Calculations with PBEsol in the unnamed plane-wave code provide the volume per atom, electron–phonon coupling constant, product of resistivity and mean free path and electron mean free path at 300 K of 7 crystals of space group I4mm, which are given in the table below.

```json
[
  {"crystal": "ZrHfAlN3", "volume per atom (Å³)": 10.74, "electron–phonon coupling λ": 0.53, "resistivity × mean free path (×10⁻¹⁶ Ω m²)": 13.5, "electron mean free path at 300 K (nm)": 7.7},
  {"crystal": "SnSb", "volume per atom (Å³)": 29.28, "electron–phonon coupling λ": 0.50, "resistivity × mean free path (×10⁻¹⁶ Ω m²)": 13.2, "electron mean free path at 300 K (nm)": 11.5},
  {"crystal": "LaRhSi3", "volume per atom (Å³)": 17.60, "electron–phonon coupling λ": 0.46, "resistivity × mean free path (×10⁻¹⁶ Ω m²)": 17.0, "electron mean free path at 300 K (nm)": 6.8},
  {"crystal": "SnAs", "volume per atom (Å³)": 24.21, "electron–phonon coupling λ": 0.41, "resistivity × mean free path (×10⁻¹⁶ Ω m²)": 12.9, "electron mean free path at 300 K (nm)": 13.0},
  {"crystal": "SnP", "volume per atom (Å³)": 21.65, "electron–phonon coupling λ": 0.36, "resistivity × mean free path (×10⁻¹⁶ Ω m²)": 12.1, "electron mean free path at 300 K (nm)": 16.0},
  {"crystal": "SrMg2AlIn", "volume per atom (Å³)": 26.21, "electron–phonon coupling λ": 0.36, "resistivity × mean free path (×10⁻¹⁶ Ω m²)": 14.6, "electron mean free path at 300 K (nm)": 9.1},
  {"crystal": "TaWMo", "volume per atom (Å³)": 16.11, "electron–phonon coupling λ": 0.17, "resistivity × mean free path (×10⁻¹⁶ Ω m²)": 9.3, "electron mean free path at 300 K (nm)": 27.1}
]
```

The product of resistivity and mean free path and the electron mean free path at 300 K tend to move in opposite directions: where the product of resistivity and mean free path is larger, the electron mean free path at 300 K is usually shorter. An exception is SrMg2AlIn. Its product of resistivity and mean free path of 14.6 ×10⁻¹⁶ Ω m² exceeds the 13.5 ×10⁻¹⁶ Ω m² of ZrHfAlN3, but its electron mean free path at 300 K, 9.1 nm, is longer than that of ZrHfAlN3, 7.7 nm.